A table of maximum shift of a host atom and defect formation energy for point defects in crystals that contain indium

The table lists the calculated maximum shift of a host atom and defect formation energy of 12 point defects in crystals that contain indium, obtained at the PET-OMAD-S level with UPET.

| crystal | crystal structure | defect | max. shift of a host atom (Å) | defect formation energy (eV) |
|---|---|---|---|---|
| Y3InP4 | Pm-3m | Y-on-In antisite, cell of 32 atoms | 0.006 | -3.448 |
| Y2AlInN4 | R3m | Al-on-In antisite, cell of 32 atoms | 0.467 | -2.148 |
| GaInP2 | R3m | Li interstitial, cell of 29 atoms | 0.066 | -0.758 |
| RbIn2Au4 | I4/mcm | In-on-Au antisite, cell of 28 atoms | 0.182 | 0.112 |
| InN | I4/mmm | H interstitial, −0.75% biaxial strain in the (001) plane, cell of 33 atoms | 0.266 | 0.478 |
| In2PN | P3m1 | P-on-In antisite (next to 3 N and 1 P), cell of 36 atoms | 0.555 | 1.091 |
| AlGaIn4As6 | Cm | Al interstitial, cell of 25 atoms | 2.848 | 1.454 |
| Ga2In2As3P | P3m1 | Ga-on-P antisite, cell of 32 atoms | 0.054 | 1.658 |
| YIn3 | Cu3Au type | Y-on-In antisite, cell of 32 atoms | 0.127 | 2.156 |
| InNi2CuSb | P3m1 | C interstitial, cell of 31 atoms | 0.958 | 2.961 |
| In6SbAs5 | Pm | In vacancy (site 3 of 6), cell of 23 atoms | 0.408 | 3.157 |
| YInN2 | P4/mmm | In-on-Y antisite, cell of 32 atoms | 0.058 | 3.772 |

There was no obvious pattern connecting the defect formation energy to the maximum shift of a host atom in this set. Among the 3 crystals that contain arsenic, the maximum shift of a host atom averaged 1.103 Å, against 0.298 Å among the rest. Among these crystals, the Al interstitial in AlGaIn4As6 had the largest maximum shift of a host atom, at 2.848 Å, and the Y-on-In antisite in Y3InP4 the smallest, at 0.006 Å.